For 16 crystals of four elements, the table gives the transverse speed of sound and maximum zone-centre phonon frequency without LO shift that PET-OMat-S calculations in UPET 0.3.1 yield.

```
crystal             transverse speed of sound (km/s)  max. phonon at Γ, no LO shift (cm⁻¹)
Al2In3BN6 (P31m)                                3.78                                   898
Si4GeSn2C5 (P3m1)                               4.06                                   828
SrCaRu2O6 (Fm-3m)                               3.08                                   705
ZrHfTiN3 (P3m1)                                 4.01                                   541
CaZnCd2O4 (P3m1)                                1.99                                   508
ScV2IN2 (P-6m2)                                 3.56                                   493
GaInAsN (Pmm2)                                  2.18                                   424
WMoAs2P2 (Cm)                                   3.44                                   420
Co2NiRuSi8 (R3m)                                3.01                                   365
Al8CoNi5Cu2 (Cmmm)                              3.40                                   353
Ti3TaNb4Ru8 (P4mm)                              2.76                                   284
ZnCd5Se4S2 (P3m1)                               1.85                                   277
Mg3Zn2Cd3Te8 (Pm)                               1.71                                   262
La2MgAu2Sn (P3m1)                               1.32                                   236
MnNiPdPt (Pmmm)                                 2.44                                   233
Zn3GaNi3Pb (Amm2)                               1.69                                   223
```

Crystals with a higher maximum zone-centre phonon frequency without LO shift mostly have a higher transverse speed of sound as well. Compare CaZnCd2O4 with Al8CoNi5Cu2: the maximum zone-centre phonon frequency without LO shift is 508 cm⁻¹ for CaZnCd2O4 and 353 cm⁻¹ for Al8CoNi5Cu2, while the transverse speed of sound is 1.99 km/s and 3.40 km/s. So the crystal with the higher maximum zone-centre phonon frequency without LO shift here has the lower transverse speed of sound. The lowest transverse speed of sound belongs to La2MgAu2Sn (1.32 km/s), the highest transverse speed of sound to Si4GeSn2C5 (4.06 km/s).